Calculated electron affinity, ionisation energy and minimum direct gap for films that contain zinc

This table records the calculated electron affinity, ionisation energy and minimum direct gap for 7 films that contain zinc. All calculations were done with PBEsol in CP2K. Structural relaxation had been carried out earlier with HSE06, and the relaxed structures were used as given.

```
crystal            crystal structure    film  electron affinity (eV)  ionisation energy (eV)  minimum direct gap (eV)
TaZn2N3(100)                  Cmc2_1  14.6 Å                    3.41                    5.65                    2.496
ZnAl4As4Se(11-20)                R3m   4.0 Å                    3.56                    5.55                    2.015
ZnCd4Te4Se(100)                I-4m2   4.5 Å                    3.51                    5.37                    1.867
SrZnO2(010)                     Pnma   6.6 Å                    3.27                    5.04                    1.771
Zn2GeSnAs4(100)                  I-4  11.5 Å                    4.34                    4.86                    0.635
MgZn2P2(11-20)                 P-3m1   9.8 Å                    4.27                    4.78                    0.603
Sr2ZnBiP(010)                 P2_1/m   8.9 Å                    3.25                    4.04                    0.846
```

The ionisation energy ranged from 4.04 eV for Sr2ZnBiP(010) to 5.65 eV for TaZn2N3(100), so these two crystals had the lowest and the highest ionisation energy in the set. A larger minimum direct gap tended to go with a higher ionisation energy in this set. Against this tendency, Sr2ZnBiP(010) had a larger minimum direct gap than Zn2GeSnAs4(100) (0.846 eV against 0.635 eV) but an ionisation energy that was lower (4.04 eV against 4.86 eV).